**Table of Debye temperature and Poisson's ratio: crystals that contain germanium**

The table lists the Debye temperature and Poisson's ratio of 17 crystals that contain germanium, calculated with PET-OMat-S in UPET 0.3.1.

| crystal | elastic Debye temperature (K) | Poisson's ratio |
|---|---|---|
| EuGeN2 (P3m1) | 189 | 0.426 |
| Mg3HgGe2Se8 (C2) | 200 | 0.274 |
| GeSnTeSe (P4/mmm) | 223 | 0.271 |
| TiMoGe (P3m1) | 258 | 0.394 |
| Zn2Ge2Sb3P (C2) | 258 | 0.262 |
| LiLaGeP2 (Pmmm) | 300 | 0.303 |
| TaNbGe2BiSb (Imm2) | 313 | 0.258 |
| TiWGe2 (Pmm2) | 327 | 0.329 |
| Si7GeSn4 (Cm) | 327 | 0.251 |
| Co2NiPtGe4 (Pm) | 336 | 0.324 |
| Ge7C (P-43m) | 341 | 0.250 |
| Zr2TaGe6 (C222) | 394 | 0.229 |
| CrNiGe (P6_3/mmc) | 417 | 0.248 |
| TiTaSi3Ge (C2) | 519 | 0.214 |
| V2Si3Ge (C2) | 661 | 0.200 |
| GeC (zinc blende) | 706 | 0.162 |
| Si9Ge3N16 (P1) | 840 | 0.253 |

- The Debye temperature ranges from 189 K for EuGeN2 to 840 K for Si9Ge3N16.
- Crystals with a higher Debye temperature mostly have a lower Poisson's ratio.
- Compare TiWGe2 with GeSnTeSe: the Debye temperature is 327 K against 223 K, while the Poisson's ratio is 0.329 against 0.271, so TiWGe2 has the higher Poisson's ratio despite the higher Debye temperature.
- Split by whether they contain silicon, the crystals differ in mean Debye temperature: 587 K for those 4, 328 K for the others.